### Calculated band gaps for crystals with the cubic perovskite structure

The values in this table are band gaps for 17 crystals with the cubic perovskite structure, calculated in GPAW 26.7.0 at the HSE06@PBE level. All structures used here come from an earlier relaxation with PBE. Unlike the other columns, the mean atomic mass does not depend on the calculations. It is given by the formula.

```
crystal  mean atomic mass (u)  band gap (eV)
RbMgF3                     33           9.14
BaLiF3                     40           8.79
CsMgF3                     43           8.78
CsSrF3                     56           8.28
RbZnF3                     42           6.05
CaHfO3                     53           5.37
CsCdF3                     60           5.23
SrZrO3                     45           5.17
RbCdF3                     51           5.08
KCdF3                      42           5.01
CsBaI3                    130           4.37
CsNbO3                     55           3.07
CsCdCl3                    70           2.91
RbHgF3                     69           2.45
MgHfO3                     50           2.22
BaAgF3                     60           2.03
BaHfS3                     82           1.65
```

RbMgF3 has the largest band gap, at 9.14 eV, while BaHfS3 has the smallest, at 1.65 eV. On the whole, the mean atomic mass goes down as the band gap goes up: where the band gap is larger, the mean atomic mass is usually lower. CsSrF3 and KCdF3 are a case where the trend breaks. Although CsSrF3 has the larger band gap, at 8.28 eV versus 5.01 eV, its mean atomic mass is higher, at 56 u versus 42 u. The band gap increases step by step along KCdF3 5.01 eV, RbCdF3 5.08 eV, CsCdF3 5.23 eV, where one element goes down the group.